Below you will find 11 crystals of two elements, each with its density, shear modulus, volume per atom and bulk modulus as calculated in SIESTA with revPBE+D3.

| crystal | structure | density (g/cm³) | shear modulus (GPa) | volume per atom (Å³) | bulk modulus (GPa) |
|---|---|---|---|---|---|
| MgF2 | Pbcn | 3.036 | 43.2 | 11.358 | 88 |
| HgF2 | fluorite | 9.232 | 26.7 | 14.305 | 119 |
| Sb2S3 | R-3m | 4.563 | 25.4 | 24.724 | 36 |
| ZnF2 | Pbcn | 4.932 | 23.3 | 11.603 | 101 |
| InSe | P-6m2 | 5.347 | 16.4 | 30.089 | 34 |
| MgBr2 | R-3m | 3.784 | 16.4 | 26.934 | 28 |
| InTe | P-6m2 | 5.524 | 16.1 | 36.438 | 33 |
| MgCl2 | R-3m | 2.340 | 15.4 | 22.517 | 25 |
| MgI2 | R-3m | 4.424 | 14.0 | 34.798 | 23 |
| CaCl2 | fluorite | 2.392 | 13.8 | 25.683 | 41 |
| Na3P | I4/mmm | 1.985 | 12.0 | 20.902 | 21 |

On the whole, the shear modulus goes up with the bulk modulus: where the bulk modulus is higher, the shear modulus is mostly higher too. An example that does not fit is CaCl2, whose bulk modulus of 41 GPa is higher than the 28 GPa of MgBr2, while its shear modulus, at 13.8 GPa, is lower than the 16.4 GPa of MgBr2. Do not expect a simple trend in MgCl2 15.4 GPa, MgBr2 16.4 GPa, MgI2 14.0 GPa: a single element moves down its group, but the shear modulus neither rises nor falls throughout. Among the 3 crystals that contain fluorine, the shear modulus averages 31.1 GPa, while the other crystals average 16.2 GPa.